## Table of volume per atom and formation energy for crystals that contain molybdenum

Table below has 11 crystals that contain molybdenum. Columns: volume per atom and formation energy. All values calculated with rVV10 in Quantum ESPRESSO.

| crystal | volume per atom (Å³) | formation energy (eV/atom) |
|---|---|---|
| MoTe2 (P-6m2) | 27.546 | -0.1302 |
| PtMo3Te8 (Pmm2) | 27.027 | -0.0625 |
| MoTe2 (P6_3mc) | 26.997 | -0.1359 |
| Mo2Te3S (P3m1) | 24.408 | -0.3007 |
| WMoSe4 (P-6m2) | 21.252 | -0.5268 |
| MoAsBr (P-6m2) | 20.964 | -0.0351 |
| MoSnS4 (P-6m2) | 20.663 | -0.4964 |
| MoBrN (P-6m2) | 15.578 | 0.0962 |
| W2MoN3 (P3m1) | 12.118 | -0.1567 |
| Ta2MoN3 (P-6) | 11.614 | -0.8412 |
| MoSi2C3 (P3m1) | 11.531 | 0.1115 |

MoSi2C3 has the highest formation energy in the table, 0.1115 eV/atom. Ta2MoN3 has the lowest, -0.8412 eV/atom. No clear link between volume per atom and formation energy in this table. Similar volume per atom, different formation energy: WMoSe4 (21.252 Å³, -0.5268 eV/atom) and MoAsBr (20.964 Å³, -0.0351 eV/atom).